Here are 7 crystals with the rock-salt structure. For each I give the lattice parameter a, static permittivity and refractive index as I calculated them at the PBE level with ABINIT 10.8.3.

| crystal | a (Å) | static relative permittivity | long-wavelength refractive index |
|---|---|---|---|
| CaS | 5.709 | 12.3 | 2.241 |
| LiH | 4.012 | 14.7 | 2.092 |
| LiI | 6.021 | 20.4 | 2.032 |
| LiBr | 5.511 | 17.3 | 1.849 |
| MgO | 4.253 | 11.0 | 1.802 |
| NaH | 4.853 | 10.2 | 1.775 |
| KH | 5.697 | 8.4 | 1.653 |

I see a general trend: a higher refractive index usually comes with a higher static permittivity. One case that goes against this is CaS and LiI: CaS has the higher refractive index of the two (2.241 against 2.032), yet its static permittivity of 12.3 is lower than the 20.4 of LiI. For the series LiH 2.092, NaH 1.775, KH 1.653, the refractive index decreases at each step down the group. Of all the crystals here, CaS has the highest refractive index, 2.241, and KH the lowest refractive index, 1.653.